We calculated the band gap and effective electron mass of 6 crystals that contain oxygen with vdW-DF-cx, running the calculations in VASP. The table gathers the results. Before these calculations, the crystal structures had been relaxed with a different method, rVV10. The mean atomic mass is listed for convenience. It is taken from the formula, not from the calculations.

| crystal | structure | band gap (eV) | mean atomic mass (u) | electron mass (mₑ) |
|---|---|---|---|---|
| CdSn3O4 | P4mm | 0.6 | 66.6 | 1.03 |
| ZnSn3O4 | P4mm | 1.3 | 60.7 | 0.58 |
| MgSn3O4 | P4mm | 1.3 | 55.6 | 0.49 |
| MgGeO2 | P4/nmm | 1.1 | 32.2 | 0.45 |
| GePbO2 | P4/nmm | 1.4 | 78.0 | 0.33 |
| GeSn3O4 | P4mm | 0.7 | 61.6 | 0.29 |

The effective electron mass and the band gap do not follow each other in any clear way across these crystals. Start by finding the ends of the range. GePbO2 has the largest band gap in the table, 1.4 eV, and CdSn3O4 has the smallest band gap, 0.6 eV.